We calculated the maximum atomic spin moment and gap between filled and empty levels of 6 point defects in crystals that contain yttrium with PBE0, using the unnamed code, and collected the results in the table. Before these calculations, the structures had been relaxed with a different method, r2SCAN.

```
crystal   crystal structure                        defect  max. spin moment of an atom (μB)  gap between filled and empty levels (eV)
LuYTa2O8                 C2                       12.5% N                              0.61                                       2.9
Y2Si2O7              P2_1/m    Zr-doped, cell of 44 atoms                              0.44                                       2.9
YScSi2O7                 C2    Bi-doped, cell of 33 atoms                              0.37                                       2.6
LaYAl2O6                R32    Pb-doped, cell of 40 atoms                              0.16                                       2.0
YSc3AlN5                 Cm    Mn-doped, cell of 30 atoms                              3.51                                       2.0
YAlO3                   R32  Al vacancy, cell of 39 atoms                              0.54                                       1.4
```

Mean gap between filled and empty levels: 1.8 eV for the 3 crystals that contain aluminium, 2.8 eV for all others. Sorting by maximum atomic spin moment does not sort the crystals by gap between filled and empty levels in any clear way, so the two seem unrelated in this table.